The table lists 12 films with (100) faces. For each, it gives the density of states near the Fermi level, mean nearest-neighbour distance and surface energy. The values were calculated with PBEsol in the unnamed code.

```
crystal          crystal structure    film  DOS within 0.2 eV of the Fermi level (states/eV per atom)  mean nearest-neighbour distance (Å)  surface energy (J/m²)
PdSe2(100)                    Pa-3   9.5 Å                                                        0.4                                 2.45                   0.35
InAgSe2(100)                P4/nmm   5.9 Å                                                        0.6                                 2.67                   0.56
Sr2FeCuSO3(100)             P4/nmm   9.6 Å                                                        0.3                                 2.14                   0.89
BaAl4(100)                  I4/mmm   6.8 Å                                                        0.6                                 2.84                   0.94
CaZnNiP2(100)                I-4m2   5.8 Å                                                        0.4                                 2.41                   0.98
Ca2CuO3(100)                  Immm   6.5 Å                                                        0.3                                 1.98                   1.39
VW3Si6Ge2(100)                C2/m  11.8 Å                                                        0.6                                 2.55                   2.38
VReSi4(100)                   C2/m  19.1 Å                                                        0.4                                 2.51                   2.69
RuB2(100)                     Pmmn  11.4 Å                                                        0.3                                 1.90                   2.89
WMo5(100)                     P2/m   5.4 Å                                                        1.2                                 2.51                   3.47
TaWMo(100)                    Fmm2   4.8 Å                                                        1.4                                 2.53                   3.78
HfTa4C5(100)                  C2/m  18.2 Å                                                        0.3                                 2.16                   3.92
```

BaAl4(100) had the largest mean nearest-neighbour distance in the table, 2.84 Å. RuB2(100) had the smallest, 1.90 Å. Mean nearest-neighbour distance and density of states near the Fermi level tended to rise together. A larger mean nearest-neighbour distance usually came with a higher density of states near the Fermi level. An exception appeared with BaAl4(100). Its mean nearest-neighbour distance of 2.84 Å exceeded the 2.53 Å of TaWMo(100). Its density of states near the Fermi level of 0.6 states/eV per atom was nonetheless lower than that of TaWMo(100), which was 1.4 states/eV per atom. Compare VW3Si6Ge2(100) with TaWMo(100). Their mean nearest-neighbour distance values were close, 2.55 Å and 2.53 Å. Their density of states near the Fermi level values, 0.6 states/eV per atom and 1.4 states/eV per atom, were clearly apart.